Here we compare 8 crystals of space group R-3m. For each one the table gives the c-axis phonon-limited resistivity at 300 K and density. The values come from r2SCAN calculations in the unnamed code.

```
crystal   c-axis phonon-limited resistivity at 300 K (μΩ cm)  density (g/cm³)
Cu                                                       1.9            9.225
Au5Pt3                                                   3.8           19.636
Ta2Al3Ni                                                18.3            9.502
Hf2Al3Ni                                                21.1            8.543
Sc2PSe                                                  26.9            4.232
Ti3Mo2                                                  39.5            6.880
Ti2C                                                    50.0            4.521
Sc2TeSe                                                187.4            5.387
```

As a rule, a higher c-axis phonon-limited resistivity at 300 K comes with a lower density. The rule is a tendency, not a law. An exception is Sc2TeSe against Sc2PSe: Sc2TeSe has the higher c-axis phonon-limited resistivity at 300 K of the two (187.4 μΩ cm against 26.9 μΩ cm), yet its density of 5.387 g/cm³ is higher than that of Sc2PSe (4.232 g/cm³). The density of Au5Pt3 is 19.636 g/cm³. This is the highest value here. The lowest value belongs to Sc2PSe, at 4.232 g/cm³.